We ran PBE calculations in Quantum ESPRESSO 7.5 for 6 films that contain titanium and report their ionisation energy, electron affinity and minimum direct gap in the following table. Before these calculations, the structures had been relaxed with PBEsol.

```
crystal       crystal structure                     film  ionisation energy (eV)  electron affinity (eV)  minimum direct gap (eV)
Ti2SeO3(101)                  –  10 Å, Se at the surface                     6.3                   5.430                      1.0
TiO2(10-11)              P6_222                    7.8 Å                     7.9                   4.389                      3.6
HfTiO4(010)              P2_1/m                    7.7 Å                     7.4                   3.507                      3.9
TiSnS4(110)                   –    8 Å, S at the surface                     6.1                   5.460                      0.6
Ti2SO3(101)                   –   10 Å, S at the surface                     7.2                   5.642                      1.6
TiGeO4(001)             P-42_1m                   17.6 Å                     5.7                   4.159                      1.6
```

The ionisation energy and the minimum direct gap broadly follow each other in this table: where one is higher, the other is mostly larger. Compare Ti2SeO3(101) and TiGeO4(001): Ti2SeO3(101) has a higher ionisation energy, 6.3 eV against 5.7 eV, and still its minimum direct gap of 1.0 eV is smaller than the 1.6 eV of TiGeO4(001). Of all entries, HfTiO4(010) has the largest minimum direct gap (3.9 eV), while TiSnS4(110) has the smallest (0.6 eV).